# Crystals of space group Pmm2: calculated volume per atom, maximum zone-centre phonon frequency without LO shift and formation energy

Calculated values only: volume per atom, maximum zone-centre phonon frequency without LO shift and formation energy of 10 crystals of space group Pmm2, obtained with the unnamed code at the r2SCAN level. Mean atomic masses come from the formulas, not from the calculations.

| crystal | volume per atom (Å³) | max. phonon at Γ, no LO shift (cm⁻¹) | mean atomic mass (u) | formation energy (eV/atom) |
|---|---|---|---|---|
| AlGaSbN | 18.515 | 728.4 | 58 | -0.187 |
| BaZr2SnO6 | 14.763 | 697.0 | 53 | -3.104 |
| CdHgSeS | 27.402 | 248.9 | 106 | -0.509 |
| Ga2In2Sb3As | 30.301 | 225.4 | 101 | -0.247 |
| VW2MoC4 | 10.117 | 753.1 | 70 | -0.209 |
| Ga2In2Bi3As | 32.625 | 207.0 | 134 | -0.093 |
| In6Sb3AsP2 | 30.711 | 290.4 | 99 | -0.266 |
| InBAsP | 19.045 | 613.1 | 58 | 0.043 |
| AlIn5N6 | 14.619 | 675.1 | 57 | -0.304 |
| Cd4SeS3 | 26.204 | 287.6 | 78 | -0.807 |

Between Ga2In2Bi3As (207.0 cm⁻¹) and VW2MoC4 (753.1 cm⁻¹) lies the whole spread of maximum zone-centre phonon frequency without LO shift in this table. In general, the maximum zone-centre phonon frequency without LO shift falls as the volume per atom rises, with a few departures. Compare AlGaSbN with AlIn5N6. The volume per atom of AlGaSbN is 18.515 Å³, that of AlIn5N6 14.619 Å³, and yet the maximum zone-centre phonon frequency without LO shift of AlGaSbN (728.4 cm⁻¹) is higher than that of AlIn5N6 (675.1 cm⁻¹). Here too the tendency breaks down. With 30.711 Å³, In6Sb3AsP2 has a larger volume per atom than CdHgSeS (27.402 Å³). Its maximum zone-centre phonon frequency without LO shift of 290.4 cm⁻¹ is nonetheless higher than the 248.9 cm⁻¹ found for CdHgSeS. Averaged over the 4 crystals that contain arsenic, the maximum zone-centre phonon frequency without LO shift is 334.0 cm⁻¹, against 565.0 cm⁻¹ for the rest.